This table lists the densities of states near the Fermi level of 14 crystals of space group Cmmm, calculated with PBEsol+SOC in VASP 6.6.1. Before these calculations, all structures had been relaxed with r2SCAN. The mean atomic mass column comes straight from the chemical formula, not from the calculations.

| crystal | DOS within 0.2 eV of the Fermi level (states/eV per atom) | mean atomic mass (u) |
|---|---|---|
| SrCd2O3 | 0.15 | 60.07 |
| AlMoO4 | 0.24 | 31.15 |
| TiAl6W | 0.24 | 49.20 |
| GaMoO4 | 0.24 | 38.28 |
| TiAl6Mo | 0.26 | 38.21 |
| TiTaAl6 | 0.29 | 48.84 |
| SrCu2O3 | 0.31 | 43.78 |
| TiNbAl6 | 0.32 | 37.83 |
| BaCu3O4 | 0.32 | 49.00 |
| MoPbS4 | 0.52 | 71.90 |
| BaNi3O4 | 0.56 | 47.18 |
| NbMo | 0.63 | 94.43 |
| ZrMoS4 | 0.77 | 52.57 |
| SrCo2O3 | 0.93 | 42.25 |

The density of states near the Fermi level doesn't follow the mean atomic mass in any obvious pattern across this table. The 5 crystals that contain aluminium have a mean density of states near the Fermi level of 0.27 states/eV per atom, the others one of 0.49 states/eV per atom.